Formation energy and entropy at 298 K of crystals that contain niobium

The values in the following table are formation energy and entropy at 298 K for 10 crystals that contain niobium, all computed with PBEsol in VASP 6.6.1.

\begin{tabular}{lrrr}
\hline
crystal & structure & formation energy (eV/atom) & entropy at 298 K (J/(K·mol of atoms)) \\
\hline
NbMo3 & Cmmm & -0.059 & 28.54 \\
NbMo & Cmme & -0.063 & 29.45 \\
NbSb2 & C2/m & -0.329 & 34.34 \\
TaNbAl6 & Cmmm & -0.378 & 23.10 \\
TaNbC2 & P4/mmm & -0.660 & 18.63 \\
TaNbP2 & Pc & -1.066 & 22.62 \\
TaNb3P4 & C2 & -1.085 & 21.84 \\
NbInO4 & P2/c & -2.354 & 19.08 \\
NbAlO4 & C2/c & -2.895 & 14.03 \\
ScNbO4 & P2/c & -3.197 & 17.40 \\
\hline
\end{tabular}

The highest entropy at 298 K in the table belongs to NbSb2 (34.34 J/(K·mol of atoms)), the lowest to NbAlO4 (14.03 J/(K·mol of atoms)). Crystals with a higher entropy at 298 K tend to have a higher formation energy as well, though not in every case. Compare NbSb2 and NbMo3: entropy at 298 K 34.34 J/(K·mol of atoms) and 28.54 J/(K·mol of atoms), formation energy -0.329 eV/atom and -0.059 eV/atom. Here the crystal with the higher entropy at 298 K has the lower formation energy, against the trend. Averaged over the 3 crystals that contain oxygen, the entropy at 298 K is 16.84 J/(K·mol of atoms). For the rest it is 25.50 J/(K·mol of atoms).